### Results for crystals of the Cu3Au type: product of resistivity and mean free path, Drude plasma energy and lattice parameter a

Below are the product of resistivity and mean free path, Drude plasma energy and lattice parameter a of 18 crystals of the Cu3Au type. All values come from r2SCAN calculations run in the unnamed code.

```
crystal  resistivity × mean free path (×10⁻¹⁶ Ω m²)  Drude plasma energy (eV)  a (Å)
NbW3                                           4.97                       7.4  4.065
RuW3                                           5.18                       8.1  3.953
ZrRu3                                          5.44                       7.5  3.935
ZnPt3                                          6.73                       6.6  3.896
TiIr3                                          7.93                       6.0  3.851
ZrIr3                                          8.38                       6.3  3.955
HfIr3                                          8.56                       6.0  3.942
CuW3                                           8.62                       6.5  3.898
TiZn3                                          9.10                       5.1  3.878
Ag3Sn                                          9.56                       8.1  4.226
TaRh3                                         10.00                       5.7  3.864
ScIn3                                         10.69                       6.3  4.492
Zr3Si                                         10.79                       4.6  4.304
ScPd3                                         11.87                       4.9  3.974
Ti3Ga                                         12.17                       3.5  4.007
NbIr3                                         12.79                       5.5  3.899
LuAl3                                         13.39                       6.2  4.158
Ni3Ge                                         23.80                       1.9  3.533
```

- The largest and smallest values of lattice parameter a are found for ScIn3 (4.492 Å) and Ni3Ge (3.533 Å) respectively.
- Knowing the Drude plasma energy of a crystal here says little about its lattice parameter a.
- The group series TiIr3 3.851 Å, ZrIr3 3.955 Å, HfIr3 3.942 Å shows no monotonic trend in the lattice parameter a.